Below are calculated minimum direct gap, mean nearest-neighbour distance and effective electron mass for 12 crystals that contain gallium. Method: TPSS, program: VASP. Mean atomic mass comes from the formula alone, not from the calculations.

```json
[
  {"crystal": "ScGaN2", "structure": "R-3m", "minimum direct gap (eV)": 2.7, "mean nearest-neighbour distance (Å)": 2.18, "electron mass (mₑ)": 0.492, "mean atomic mass (u)": 36},
  {"crystal": "Sc2AlGaN4", "structure": "R3m", "minimum direct gap (eV)": 1.5, "mean nearest-neighbour distance (Å)": 2.15, "electron mass (mₑ)": 0.380, "mean atomic mass (u)": 30},
  {"crystal": "Ga3B2N5", "structure": "I-4m2", "minimum direct gap (eV)": 2.7, "mean nearest-neighbour distance (Å)": 1.77, "electron mass (mₑ)": 0.311, "mean atomic mass (u)": 30},
  {"crystal": "Ga2O3", "structure": "C2/m", "minimum direct gap (eV)": 2.3, "mean nearest-neighbour distance (Å)": 1.88, "electron mass (mₑ)": 0.225, "mean atomic mass (u)": 37},
  {"crystal": "YGaN2", "structure": "P-4m2", "minimum direct gap (eV)": 1.6, "mean nearest-neighbour distance (Å)": 2.08, "electron mass (mₑ)": 0.202, "mean atomic mass (u)": 47},
  {"crystal": "AlGa2N3", "structure": "P3m1", "minimum direct gap (eV)": 2.2, "mean nearest-neighbour distance (Å)": 1.93, "electron mass (mₑ)": 0.188, "mean atomic mass (u)": 35},
  {"crystal": "Ga3InP4", "structure": "P3m1", "minimum direct gap (eV)": 0.9, "mean nearest-neighbour distance (Å)": 2.40, "electron mass (mₑ)": 0.159, "mean atomic mass (u)": 56},
  {"crystal": "GaN", "structure": "zinc blende", "minimum direct gap (eV)": 1.6, "mean nearest-neighbour distance (Å)": 1.96, "electron mass (mₑ)": 0.138, "mean atomic mass (u)": 42},
  {"crystal": "AlGaIn2N4", "structure": "Pm", "minimum direct gap (eV)": 0.5, "mean nearest-neighbour distance (Å)": 1.97, "electron mass (mₑ)": 0.084, "mean atomic mass (u)": 48},
  {"crystal": "Ga3As2P", "structure": "Imm2", "minimum direct gap (eV)": 0.9, "mean nearest-neighbour distance (Å)": 2.41, "electron mass (mₑ)": 0.054, "mean atomic mass (u)": 65},
  {"crystal": "GaInN2", "structure": "Pmc2_1", "minimum direct gap (eV)": 0.3, "mean nearest-neighbour distance (Å)": 2.01, "electron mass (mₑ)": 0.049, "mean atomic mass (u)": 53},
  {"crystal": "Ga5As4P", "structure": "Cm", "minimum direct gap (eV)": 0.7, "mean nearest-neighbour distance (Å)": 2.43, "electron mass (mₑ)": 0.042, "mean atomic mass (u)": 68}
]
```

Effective electron mass and mean atomic mass tend to move in opposite directions here. The crystals with a larger effective electron mass mostly show a lower mean atomic mass. This does not hold for ScGaN2 and Ga3B2N5, though: the effective electron mass of ScGaN2 is larger (0.492 mₑ compared with 0.311 mₑ), yet its mean atomic mass is higher than that of Ga3B2N5 (36 u compared with 30 u). Splitting the table: 3 crystals contain phosphorus, and their mean effective electron mass is 0.085 mₑ, against 0.230 mₑ for the remaining ones. The largest effective electron mass belongs to ScGaN2 (0.492 mₑ), the smallest to Ga5As4P (0.042 mₑ).